### Table of substitution energy and distance to the site's neighbours for point defects in crystals that contain silicon

This table covers 15 point defects in crystals that contain silicon. For each one it gives the substitution energy and distance to the site's neighbours. We calculated these with PET-OMat-S, using UPET 0.3.1.

```
crystal,crystal structure,defect,substitution energy (eV),mean distance to neighbours (Å)
SiGeO4,Cmmm,"Al-doped, cell of 24 atoms",0.92,1.8985
TaSiC2,P3m1,"V-doped, cell of 36 atoms",-0.01,2.0002
Si8Ge3Sn,P3m1,"B-doped, cell of 36 atoms",0.67,2.1083
Si2Ge3Sn,C222,"B-doped, cell of 24 atoms",0.84,2.1595
Si3N4,P31c,"Ce-doped, cell of 28 atoms",2.30,2.1603
Zr2SiGeO8,I-4,"Hf-doped, cell of 24 atoms",-0.30,2.2039
FeSi,CsCl type,"Mn-doped, cell of 32 atoms",0.06,2.3792
SiGe,Cm,"Ga-doped, cell of 36 atoms",0.30,2.4262
SiGe5Sn2,I-4,"Al-doped, cell of 32 atoms",-0.02,2.4865
TaIrSi,Pnma,"Au-doped, cell of 24 atoms",1.93,2.5025
CoNi2RuSi8,P4/mmm,"Au-doped, cell of 24 atoms",1.61,2.5468
Si7Sn,P3m1,"In-doped, cell of 32 atoms",1.00,2.5482
Si6Ge5C,Pmm2,"Sb-doped, cell of 24 atoms",0.05,2.5926
Hf2TiVSi4,Pm,"Sc-doped, cell of 32 atoms",-0.94,2.7311
TaW3Si8,Cmmm,"Sn-doped, cell of 36 atoms",2.04,2.7333
```

For these crystals, the substitution energy does not follow the distance to the site's neighbours in any clear way. B-doped Si2Ge3Sn and Ce-doped Si3N4 have almost the same distance to the site's neighbours, 2.1595 Å and 2.1603 Å. But their substitution energy is clearly different: 0.84 eV for B-doped Si2Ge3Sn and 2.30 eV for Ce-doped Si3N4. The largest distance to the site's neighbours belongs to Sn-doped TaW3Si8, with 2.7333 Å. The smallest distance to the site's neighbours belongs to Al-doped SiGeO4, with 1.8985 Å. The defects carry no charge. Their energies count atoms as exchanged with the pure elements.